Using PBE within SIESTA, we calculated the gap between filled and empty levels and defect formation energy of 10 point defects in crystals that contain caesium. The results are collected in the table.

```
crystal,crystal structure,defect,gap between filled and empty levels (eV),defect formation energy (eV)
Cs3RbF4,Pm-3m,"F vacancy (next to 4 Cs and 2 Rb), cell of 31 atoms",0.000,6.6
Cs2PtCl6,Fm-3m,"Cs vacancy, cell of 35 atoms",0.000,6.0
Cs2Ni3Se4,Fmmm,"Ni-on-Se antisite, cell of 36 atoms",0.448,3.9
CsPt2Se3,R-3m,"Pt vacancy (6-fold site), cell of 23 atoms",0.842,2.4
CsKPdBr4,Pmmm,"Br vacancy, cell of 27 atoms",0.346,2.1
Cs3Sb2Br9,P-3m1,"H interstitial, cell of 29 atoms",0.358,1.3
Cs2LiInBr6,Fm-3m,"H interstitial, cell of 31 atoms",0.000,1.1
CsNaH2O2,Pm,"Na interstitial, cell of 49 atoms",0.000,0.5
Cs4PtIrF12,P-3m1,"H interstitial, cell of 37 atoms",0.000,-0.1
Cs2CrAgCl6,P-3m1,"Cs interstitial, cell of 31 atoms",0.650,-1.0
```

No consistent trend connects the defect formation energy with the gap between filled and empty levels in the present data.